Calculations with PBEsol in VASP gave the maximum gap near the Fermi level and distance to the site's neighbours for 21 point defects in crystals that contain hafnium, which are tabulated below.

```
crystal     crystal structure                                        defect  max. gap near the Fermi level (eV)  mean distance to neighbours (Å)
HfPN3                    Amm2                    Si-doped, cell of 30 atoms                                1.00                           1.7713
Zr2HfSiO8                 I-4                    Ga-doped, cell of 48 atoms                                4.14                           1.8530
ZrHf3O8                  Pmm2                    Ti-doped, cell of 24 atoms                                3.30                           1.8817
Sr3HfTi2O9               Cmmm                    Ni-doped, cell of 30 atoms                                1.13                           1.9009
HfTi2O6                    C2                    Zr-doped, cell of 36 atoms                                3.78                           1.9546
BaSrHfTiO6                I-4                    Ta-doped, cell of 40 atoms                                2.68                           1.9859
ZrHfTi2O8                  Cm                                        25% Pd                                1.64                           1.9983
HfTiO4                   Pmma                                      12.5% Pd                                1.42                           1.9993
Hf2FeNiO6                  R3                                        25% Ga                                0.37                           2.0320
ZrHfO4                 Pmn2_1                    Sc-doped, cell of 24 atoms                                3.82                           2.1082
Ba3Hf2SnO9             P4/mmm                                       11.1% N                                2.12                           2.1151
Hf2N2O                   C2/m                                       8.33% C                                0.83                           2.1860
HfTi3O8                  Immm                    Bi-doped, cell of 36 atoms                                0.53                           2.1888
BaHf2SnO6                Pmm2                                       8.33% F                                2.99                           2.2058
HfO2                 P4_2/nmc  25% F, −3% biaxial strain in the (001) plane                                3.45                           2.2322
HfSiSn2O8                Cmmm                     P-doped, cell of 24 atoms                                0.57                           2.2634
ZrHf2TiO8                  Pm                                       6.25% N                                1.65                           2.4087
Zr3HfO8                  Amm2                                       12.5% N                                1.74                           2.5398
Sr2Hf3O8                 C2/m                    Se-doped, cell of 26 atoms                                3.43                           2.6188
SrHfO3                 I4/mcm                    La-doped, cell of 30 atoms                                4.14                           2.6817
HfBrN                       –              S-doped, sheet, cell of 24 atoms                                1.92                           2.8141
```

The distance to the site's neighbours ranged from 1.7713 Å for Si-doped HfPN3 to 2.8141 Å for S-doped HfBrN. The maximum gap near the Fermi level and the distance to the site's neighbours did not follow each other in any evident way.